Table of mean nearest-neighbour distance, formation energy and density: crystals of space group Pm

The mean nearest-neighbour distance, formation energy and density of 7 crystals of space group Pm were computed in VASP 6.6.1 at the LDA level and are listed here. The mean atomic mass column is derived from each formula rather than computed.

```
crystal,mean nearest-neighbour distance (Å),formation energy (eV/atom),mean atomic mass (u),density (g/cm³)
YSc6InN8,2.20,-1.968,36.59,5.29
Zn5CdHg2Se8,2.45,-0.504,92.02,6.40
La3YO6,2.31,-3.826,60.16,6.70
Fe2NiPdB4,1.95,-0.322,40.01,8.19
LaLu2YO6,2.19,-3.955,67.38,8.55
TiPdPt2Si4,2.44,-0.645,82.10,9.25
Pd3PtGe4,2.47,-0.526,100.61,10.65
```

The mean nearest-neighbour distance ranges from 1.95 Å for Fe2NiPdB4 to 2.47 Å for Pd3PtGe4. The mean atomic mass and the mean nearest-neighbour distance mostly rise together across the table. Compare Fe2NiPdB4 with YSc6InN8: the mean atomic mass is 40.01 u against 36.59 u, while the mean nearest-neighbour distance is 1.95 Å against 2.20 Å, so Fe2NiPdB4 has the smaller mean nearest-neighbour distance despite the higher mean atomic mass.

Slightly small volumes are usual with LDA, and the densities are correspondingly slightly too high.